### Computed mean nearest-neighbour distance and formation energy of crystals of space group R3m that contain antimony

We run PBE calculations in VASP 6.6.1 on 10 crystals of space group R3m that contain antimony and collect their mean nearest-neighbour distance and formation energy in the table below. We work out the mean atomic mass from the formula, so it isn't a result of the calculations.

| crystal | mean nearest-neighbour distance (Å) | formation energy (eV/atom) | mean atomic mass (u) |
|---|---|---|---|
| Ga7Sb4As3 | 2.5628 | -0.209 | 86 |
| GaIn3Sb4 | 2.8097 | -0.116 | 113 |
| Ga5BiSb4 | 2.6999 | -0.117 | 104 |
| Al5SbAs4 | 2.4991 | -0.398 | 56 |
| Al3Ga2Sb2As3 | 2.5359 | -0.293 | 69 |
| GaSb3As4 | 2.6407 | 0.031 | 92 |
| InAg2BiSb2 | 2.9571 | 0.052 | 131 |
| AlSbAsN | 2.1840 | 0.371 | 59 |
| In5SbAs4 | 2.6942 | -0.200 | 100 |
| Ga5SbAs4 | 2.5038 | -0.288 | 77 |

Mean atomic mass and mean nearest-neighbour distance tend to move together here: a higher mean atomic mass usually comes with a larger mean nearest-neighbour distance. Compare AlSbAsN with Al5SbAs4. With 59 u against 56 u, AlSbAsN has the higher mean atomic mass, yet its mean nearest-neighbour distance of 2.1840 Å comes out smaller than the 2.4991 Å we find for Al5SbAs4.